The table below lists the minimum optical phonon frequency, formation energy and maximum zone-centre phonon frequency without LO shift of 15 crystals that contain nitrogen. All values were calculated with r2SCAN+D3(BJ) in the unnamed code.

\begin{tabular}{lrrrr}
\hline
crystal & structure & min. optical phonon at Γ (cm⁻¹) & formation energy (eV/atom) & max. phonon at Γ, no LO shift (cm⁻¹) \\
\hline
YSc2InN4 & I4/mmm & 138 & -1.57 & 553.32 \\
Ba6GaN5 & P6\_3/mcm & 29 & -0.67 & 603.70 \\
Sc2VN3 & P-3m1 & 175 & -1.92 & 654.00 \\
YScAlN3 & P3m1 & 149 & -1.77 & 688.97 \\
GaAlN2 & P-4m2 & 264 & -1.17 & 716.10 \\
Zn2GeSnN4 & Pc & 108 & -0.25 & 740.26 \\
MgGeN2 & P3m1 & 165 & -0.56 & 845.66 \\
Ba2SiGeN4 & I-4 & 111 & -1.00 & 894.54 \\
AlBSbN & P-6m2 & -221 & 0.30 & 948.39 \\
SiGeSnN4 & P2\_1/m & 91 & -0.40 & 992.53 \\
Ag2C2SN2O & Pm & 25 & -0.01 & 2214.94 \\
C8NCl4 & P-1 & 32 & 0.07 & 2268.74 \\
CuCNO & P6\_3mc & -87 & -0.16 & 2417.68 \\
H4C8N & P-1 & 52 & 0.05 & 3207.10 \\
H5C5N3O & P-1 & 54 & -0.20 & 3589.02 \\
\hline
\end{tabular}

At 0.30 eV/atom, the formation energy of AlBSbN is the highest in the table. At the other end stands Sc2VN3, with −1.92 eV/atom. The formation energy mostly falls as the minimum optical phonon frequency rises.

Zn2GeSnN4 and Ba6GaN5 form an exception. The minimum optical phonon frequency of Zn2GeSnN4 (108 cm⁻¹) is higher than that of Ba6GaN5 (29 cm⁻¹). Even so, the formation energy of Zn2GeSnN4 (−0.25 eV/atom) is higher than that of Ba6GaN5 (−0.67 eV/atom). Averaged over the 3 crystals that contain scandium, the formation energy is −1.75 eV/atom. For the remaining crystals the mean is −0.33 eV/atom. By convention, the table reports imaginary phonon frequencies with a negative sign. Any negative entry therefore marks the structure as unstable in this form.